Single layers, computed ionisation energy, band gap and electron affinity

This table covers 9 single layers. The columns give ionisation energy, band gap and electron affinity, calculated with HSE06 in Quantum ESPRESSO 7.5. Before these calculations, the structures had been relaxed with PBEsol.

| crystal | ionisation energy (eV) | band gap (eV) | electron affinity (eV) |
|---|---|---|---|
| LiBr | 8.122 | 6.5 | 1.65 |
| AgI | 6.498 | 3.2 | 3.29 |
| AgBr | 7.158 | 3.0 | 4.20 |
| WMoS2O2 | 6.124 | 1.9 | 4.24 |
| AgCl | 7.803 | 3.3 | 4.53 |
| TiCrCl6 | 6.662 | 2.0 | 4.64 |
| CrCoS2Br2 | 6.639 | 1.4 | 5.24 |
| ZrHf4TiS12 | 6.773 | 1.5 | 5.30 |
| MoS3 | 6.604 | 1.0 | 5.56 |

The electron affinity is largest for MoS3 (5.56 eV) and smallest for LiBr (1.65 eV). Where the band gap is larger, the electron affinity is mostly smaller. AgCl does not follow this. Its band gap is larger than that of AgBr, 3.3 eV against 3.0 eV. Yet its electron affinity is larger: 4.53 eV against 4.20 eV. Of the crystals in the table, 4 contain sulfur. Mean electron affinity of this group: 5.08 eV. Mean electron affinity of the others: 3.66 eV.